Lattice parameter a and minimum optical phonon frequency across crystals of space group Pm-3m that contain boron

Using VASP with r2SCAN, we obtained the lattice parameter a and minimum optical phonon frequency of 9 crystals of space group Pm-3m that contain boron, listed in the table below.

| crystal | a (Å) | min. optical phonon at Γ (cm⁻¹) |
|---|---|---|
| Sc3PbB | 4.6770 | 108.42 |
| Sc3SnB | 4.6525 | 125.41 |
| BaB6 | 4.2679 | 191.03 |
| SrB6 | 4.1911 | 170.03 |
| LaB6 | 4.1523 | 191.10 |
| CaB6 | 4.1397 | 138.32 |
| CeB6 | 4.1176 | 181.88 |
| ThB6 | 4.1089 | 180.39 |
| YB6 | 4.0901 | 118.01 |

- At the top of the minimum optical phonon frequency range stands LaB6 with 191.10 cm⁻¹. At the bottom stands Sc3PbB with 108.42 cm⁻¹.
- In these data, the minimum optical phonon frequency does not follow the lattice parameter a in any clear way.
- CaB6 and CeB6 nearly match in lattice parameter a (4.1397 Å and 4.1176 Å). In minimum optical phonon frequency they are clearly apart, with 138.32 cm⁻¹ for CaB6 and 181.88 cm⁻¹ for CeB6.